Worked example: longitudinal speed of sound and transverse speed of sound of crystals that contain titanium

The table below lists the longitudinal speed of sound and transverse speed of sound of 9 crystals that contain titanium. All values were calculated with PET-OMat-S in UPET 0.3.1.

| crystal | structure | longitudinal speed of sound (km/s) | transverse speed of sound (km/s) |
|---|---|---|---|
| ZrTiPb2O6 | P4mm | 4.187 | 2.3 |
| TiV2W | Heusler | 4.821 | 1.9 |
| TiCoPt3Si10 | R3m | 5.172 | 2.4 |
| SmTi2AlN | P4/mmm | 5.952 | 3.3 |
| Ti3AlRu2 | P4/mmm | 6.124 | 3.2 |
| ZrTiNiSi3 | Amm2 | 6.375 | 3.4 |
| ZrTiAl6 | I4mm | 7.322 | 4.5 |
| TiTaN2 | Imm2 | 7.423 | 4.4 |
| TiC | rock salt | 9.669 | 5.7 |

It can be seen that transverse speed of sound and longitudinal speed of sound mostly rise together: the crystals with a higher transverse speed of sound usually have a higher longitudinal speed of sound. The trend does not hold everywhere. Compared with TiV2W, ZrTiPb2O6 has a higher transverse speed of sound (2.3 km/s against 1.9 km/s), but its longitudinal speed of sound is lower (4.187 km/s against 4.821 km/s). For TiC, the longitudinal speed of sound is highest in the table, at 9.669 km/s. For ZrTiPb2O6, it is lowest, at 4.187 km/s.